GPAW 26.7.0 was used with PBE+D3(BJ) for all entries. The table holds electron affinity, minimum direct gap and ionisation energy. It covers 12 films that contain gallium. These calculations used fixed structures. They had been relaxed earlier with PBEsol.

| crystal | crystal structure | film | electron affinity (eV) | minimum direct gap (eV) | ionisation energy (eV) |
|---|---|---|---|---|---|
| Ga3SbAsP(11-20) | P3m1 | 8.1 Å | 3.840 | 1.31 | 4.759 |
| LiGaS2(10-10) | P-3m1 | 12.2 Å | 4.709 | 1.67 | 6.233 |
| Ga3InAs2P2(010) | Cm | 10.0 Å | 4.193 | 1.15 | 5.089 |
| Ga2SbAs(11-20) | R3m | 10.4 Å | 4.159 | 0.56 | 4.666 |
| AlGa2BAs4(11-20) | P3m1 | 9.6 Å | 4.110 | 0.99 | 4.984 |
| Ga2AsP(010) | Cm | 5.9 Å | 4.508 | 1.35 | 5.462 |
| Li3AlGa2O6(010) | C2/m | 4.3 Å | 3.177 | 2.05 | 5.232 |
| Ga2InAs2P(100) | I-4m2 | 4.0 Å | 3.609 | 1.26 | 4.865 |
| GaInN2(11-20) | P3m1 | 5.0 Å | 4.626 | 0.65 | 5.277 |
| GaIn2AsN2(11-20) | P3m1 | 7.2 Å | 4.340 | 0.40 | 4.636 |
| GaP(110) | zinc blende | 3.8 Å | 3.574 | 2.21 | 5.496 |
| GaCuSe2(110) | I-42d | 4.0 Å | 3.611 | 1.94 | 5.546 |

The top value of the ionisation energy belongs to LiGaS2(10-10): 6.233 eV. The bottom value belongs to GaIn2AsN2(11-20): 4.636 eV. The ionisation energy and the minimum direct gap tend to rise together. A higher ionisation energy usually comes with a larger minimum direct gap. Some crystals may not follow. Not every pair fits. GaInN2(11-20) has the higher ionisation energy, 5.277 eV compared with 4.759 eV for Ga3SbAsP(11-20). Its minimum direct gap, 0.65 eV, is smaller than the 1.31 eV of Ga3SbAsP(11-20).